For 13 crystals with the spinel structure, the volume per atom and Young's modulus given here were obtained from PBEsol calculations carried out with VASP.

| crystal | volume per atom (Å³) | Young's modulus (GPa) |
|---|---|---|
| CaY2Se4 | 29.8 | 26.21 |
| La2CdS4 | 28.0 | 48.67 |
| Y2ZnS4 | 22.9 | 78.35 |
| Mg2SiSe4 | 22.0 | 76.84 |
| CaAl2S4 | 20.7 | 41.94 |
| Al2CuSe4 | 20.2 | 68.71 |
| Sc2ZnS4 | 20.1 | 88.88 |
| Al2CdS4 | 19.2 | 92.10 |
| ZnIn2O4 | 12.7 | 158.73 |
| SiSn2N4 | 11.4 | 357.32 |
| MgGa2O4 | 10.5 | 203.43 |
| ZnAl2O4 | 9.5 | 264.97 |
| Al2NiO4 | 9.4 | 152.60 |

At one end of the range stands CaY2Se4, whose volume per atom of 29.8 Å³ is the largest in the table, and at the other end Al2NiO4, with 9.4 Å³. The volume per atom and the Young's modulus tend to move in opposite directions: where the volume per atom is larger, the Young's modulus is mostly lower. SiSn2N4 and Al2NiO4 go against this: SiSn2N4 has the larger volume per atom of the two (11.4 Å³ against 9.4 Å³), yet its Young's modulus is higher (357.32 GPa against 152.60 GPa). A further exception concerns Y2ZnS4 and CaAl2S4: Y2ZnS4 has the larger volume per atom of the two, 22.9 Å³ against 20.7 Å³, yet its Young's modulus is higher than that of CaAl2S4, with 78.35 GPa compared with 41.94 GPa.